# Crystals with the rutile structure: lattice parameter c and volume per atom

The table below lists the lattice parameter c and volume per atom of 11 crystals with the rutile structure, all calculated with PET-MAD-S 1.6 in UPET 0.3.1.

| crystal | c (Å) | volume per atom (Å³) |
|---|---|---|
| CdCl2 | 3.914 | 25.50 |
| IrSe2 | 3.904 | 20.47 |
| MgCl2 | 3.709 | 21.84 |
| IrS2 | 3.694 | 17.61 |
| CaH2 | 3.672 | 15.71 |
| Ag2B | 3.546 | 15.36 |
| CdF2 | 3.522 | 15.23 |
| Hg2B | 3.298 | 18.76 |
| VS2 | 3.203 | 17.49 |
| MgF2 | 3.039 | 10.80 |
| Ti2N | 3.027 | 12.29 |

In this set, CdCl2 stands at the top in volume per atom, with 25.50 Å³, and MgF2 at the bottom, with 10.80 Å³. Crystals with a larger lattice parameter c tend to have a larger volume per atom as well, although the relation is not strict. Not every pair follows this rule. With 3.672 Å against 3.298 Å, CaH2 has a larger lattice parameter c than Hg2B, but its volume per atom is smaller: 15.71 Å³ compared with 18.76 Å³. Another case that runs against the tendency involves Ag2B and VS2. The lattice parameter c is larger for Ag2B, at 3.546 Å, than for VS2, at 3.203 Å, whereas the volume per atom is smaller for Ag2B (15.36 Å³) than for VS2 (17.49 Å³).